Crystals that contain selenium: effective hole mass, band gap and effective electron mass

Calculations with PBEsol in GPAW with local orbitals gave the effective hole mass, band gap and effective electron mass of 8 crystals that contain selenium, which are listed in the table. The structures used here had first been relaxed with r2SCAN.

```
crystal	hole mass (mₑ)	band gap (eV)	electron mass (mₑ)
Si3SnSe7S (P1)	1.154	1.8	1.165
Li2MgSnSe4 (Pc)	0.562	1.9	0.290
Li2MgSnSe3S (Pc)	0.597	2.0	0.311
Cd2Pb2Te3Se (P3m1)	0.967	1.2	0.254
Mg2Zn2SeS3 (Pmm2)	0.719	2.1	0.190
SiGeSn2Se4S4 (C2)	0.815	1.7	0.341
ZnCd2Te2Se (Imm2)	0.131	0.5	0.056
MgZn3SeS3 (Pm)	0.379	1.9	0.166
```

At the two ends of the range of effective hole mass stood Si3SnSe7S with 1.154 mₑ and ZnCd2Te2Se with 0.131 mₑ. In most pairs of crystals, the one with the larger effective electron mass also had the larger effective hole mass. Li2MgSnSe4 and Mg2Zn2SeS3 did not fit this. The effective electron mass of Li2MgSnSe4 was larger (0.290 mₑ against 0.190 mₑ), but its effective hole mass, 0.562 mₑ, was smaller than the 0.719 mₑ of Mg2Zn2SeS3. The mean effective hole mass was 0.410 mₑ for the 3 crystals that contain zinc and 0.819 mₑ for the rest.

These calculations did not show whether all of these crystals can be made, and some of them exist only on paper.